Table of formation energy, band gap on the k-point mesh and volume per atom for crystals of space group Cm

For this exercise we computed the formation energy, band gap on the k-point mesh and volume per atom of 11 crystals of space group Cm with PBE+U, using VASP, and collected the results in the following table. Zero stands for any gap under 0.1 eV. Only the mean atomic mass stands apart here, as it is obtained from the formula and not from the calculations.

| crystal | formation energy (eV/atom) | gap on the k-point mesh (eV) | volume per atom (Å³) | mean atomic mass (u) |
|---|---|---|---|---|
| NaV6O15 | -2.325 | 0.00 | 12.69 | 26 |
| Ti2Nb6MnO21 | -2.988 | 0.43 | 13.80 | 35 |
| Fe7SbO12 | -1.594 | 1.51 | 10.93 | 35 |
| Fe2Co3RuO8 | -1.439 | 0.00 | 11.04 | 37 |
| V2WO8 | -2.239 | 1.41 | 13.32 | 38 |
| LiNi2Rh3O8 | -1.335 | 0.00 | 11.03 | 40 |
| Sr5CrCo2O10 | -2.500 | 0.57 | 14.42 | 43 |
| Sr3CaCo2O6 | -2.477 | 1.89 | 14.59 | 43 |
| Rb4Cr2O5 | -1.747 | 1.52 | 24.47 | 48 |
| V5Bi3O14 | -2.102 | 0.00 | 15.93 | 50 |
| Sr4V2BiO9 | -2.765 | 0.00 | 14.44 | 50 |

The volume per atom is largest for Rb4Cr2O5, at 24.47 Å³, and smallest for Fe7SbO12, at 10.93 Å³. There is a general tendency in the table for the mean atomic mass to increase as the volume per atom increases. You can see an exception in Ti2Nb6MnO21 and LiNi2Rh3O8: Ti2Nb6MnO21 has the larger volume per atom of the two, 13.80 Å³ compared with 11.03 Å³, and still its mean atomic mass (35 u) is lower than that of LiNi2Rh3O8 (40 u).